# Table of Fermi velocity and maximum zone-centre phonon frequency without LO shift, crystals that contain zirconium

For 13 crystals that contain zirconium, Fermi velocity and maximum zone-centre phonon frequency without LO shift were computed. The method was LDA, and the program was GPAW. The table shows the results.

```
crystal                mean Fermi velocity (×10⁵ m/s)  max. phonon at Γ, no LO shift (cm⁻¹)
ZrAs (rock salt)                                7.483                                   247
ZrNbC2 (P4/mmm)                                 6.744                                   636
ZrN (zinc blende)                               6.694                                   497
ZrHfB2 (P4/mmm)                                 6.598                                   565
ZrHfN2 (P-6m2)                                  6.394                                   670
ZrC (rock salt)                                 5.625                                   446
ZrSi (Cmmm)                                     5.183                                   335
ZrGe (rock salt)                                4.758                                   257
Zr2Au (I4/mmm)                                  4.382                                   216
ZrHfGe2 (P4/mmm)                                4.261                                   259
Zr2Ag (I4/mmm)                                  4.186                                   205
ZrZn (CsCl type)                                3.374                                   182
ZrRuSb (half-Heusler)                           2.807                                   189
```

Sorted by maximum zone-centre phonon frequency without LO shift, the crystals show a mostly rising Fermi velocity. A crystal with a higher maximum zone-centre phonon frequency without LO shift usually has a higher Fermi velocity. Compare ZrHfN2 and ZrAs. For ZrHfN2, the maximum zone-centre phonon frequency without LO shift is 670 cm⁻¹, for ZrAs it is 247 cm⁻¹. So the maximum zone-centre phonon frequency without LO shift of ZrHfN2 is higher. But the Fermi velocity of ZrHfN2, 6.394 ×10⁵ m/s, is lower than that of ZrAs, 7.483 ×10⁵ m/s.